We calculated the minimum direct gaps of 7 crystals of space group I-42m. The method was r2SCAN, and the program was VASP. All calculations start from structures that PBEsol had already relaxed. The column for mean atomic mass needs no calculation. The formula of each crystal determines it.

| crystal | minimum direct gap (eV) | mean atomic mass (u) |
|---|---|---|
| LiLaSn2O6 | 2.949 | 48 |
| NaLaSn2O6 | 2.748 | 50 |
| KLaSn2O6 | 2.360 | 51 |
| LaSc2BiO6 | 2.638 | 53 |
| RbLaSn2O6 | 2.224 | 56 |
| CsLaSn2O6 | 1.700 | 61 |
| Na2CdSnTe4 | 0.712 | 98 |

Of all crystals listed, LiLaSn2O6 has the largest minimum direct gap (2.949 eV). Na2CdSnTe4 has the smallest minimum direct gap (0.712 eV). The mean atomic mass generally decreases with increasing minimum direct gap. This holds for most, though not necessarily all, of the crystals. An example against the trend is LaSc2BiO6. Its minimum direct gap of 2.638 eV exceeds the 2.360 eV of KLaSn2O6. Its mean atomic mass of 53 u is nonetheless higher than that of KLaSn2O6, which is 51 u. For LiLaSn2O6 2.949 eV, NaLaSn2O6 2.748 eV, KLaSn2O6 2.360 eV, RbLaSn2O6 2.224 eV, CsLaSn2O6 1.700 eV, the minimum direct gap decreases monotonically. The only change along the series is one element descending its group.